The band gap and electron affinity of films that contain indium as calculated

This table holds calculated band gap and electron affinity for 11 films that contain indium. I ran the calculations in VASP 6.6.1 at the PBEsol level.

```
crystal               crystal structure                    film  band gap (eV)  electron affinity (eV)
Ga3In2As5(11-20)                    R3m                   6.2 Å            0.3                   4.716
In6AsP5(010)                         Cm                   6.3 Å            0.4                   4.668
Ga2InN3(10-10)                        –  8 Å, In at the surface            0.3                   4.519
In2PBr(100)                      Pmn2_1                   8.3 Å            0.5                   4.492
AlGaIn2N4(11-20)                    R3m                   6.7 Å            0.9                   4.491
Al2Ga2In2Sb3As3(100)                  –  8 Å, Sb at the surface            0.3                   4.050
GaInAs2(010)                         Cm                   8.3 Å            1.0                   3.957
InAgSe2(11-20)                     P3m1                   4.3 Å            1.7                   3.935
Al2In3P5(100)                     I-4m2                   4.0 Å            1.6                   3.840
GaInAsN(11-20)                     P3m1                   3.6 Å            1.4                   3.798
In5As4P(100)                        I-4                  14.3 Å            0.7                   3.743
```

In most pairs of crystals, the one with the larger band gap has the smaller electron affinity. I note InAgSe2(11-20) and In5As4P(100) as one departure from the rule. The band gap of InAgSe2(11-20) (1.7 eV) is larger than that of In5As4P(100) (0.7 eV), and still its electron affinity, 3.935 eV, is larger than 3.743 eV. No crystal here has an electron affinity above that of Ga3In2As5(11-20) (4.716 eV) or below that of In5As4P(100) (3.743 eV).